Calculated effective electron mass and minimum direct gap for crystals that contain magnesium

Each row of the table is one of 11 crystals that contain magnesium. The columns hold effective electron mass and minimum direct gap. These were obtained from calculations with PBEsol+D3 in SIESTA. Before these calculations, the structures had been relaxed with PBEsol.

| crystal | structure | electron mass (mₑ) | minimum direct gap (eV) |
|---|---|---|---|
| MgCdHgTe3 | P3m1 | 0.05 | 0.561 |
| Mg2Al3GaO8 | Cm | 0.34 | 3.357 |
| MgZn2Cd3Te6 | P3m1 | 0.09 | 0.999 |
| MgCdHgSe3 | P3m1 | 0.05 | 0.383 |
| MgZnSiO4 | I2_12_12_1 | 0.37 | 3.547 |
| Mg2ZnCdO4 | Pm | 0.24 | 1.185 |
| MgAg6Cl8 | Fm-3m | 0.28 | 1.217 |
| MgZn4S5 | I-4 | 0.18 | 2.564 |
| MgZn5O6 | P31m | 0.20 | 1.277 |
| Li6MgF8 | Fm-3m | 0.72 | 8.354 |
| MgCdSn2O6 | R3 | 0.22 | 1.752 |

Consider the 5 crystals that contain cadmium. Their effective electron mass averages 0.13 mₑ. The remaining crystals average 0.35 mₑ. The effective electron mass and the minimum direct gap mostly rise together. Where the effective electron mass is larger, the minimum direct gap is usually larger too. The tendency does not hold for every pair. For Mg2ZnCdO4, the effective electron mass is larger than for MgZn4S5 (0.24 mₑ and 0.18 mₑ), but the minimum direct gap is smaller (1.185 eV and 2.564 eV). A further exception concerns MgAg6Cl8 and MgCdSn2O6. Of the two, MgAg6Cl8 has the larger effective electron mass: 0.28 mₑ compared with 0.22 mₑ. Yet the minimum direct gap of MgAg6Cl8 is smaller than that of MgCdSn2O6: 1.217 eV compared with 1.752 eV.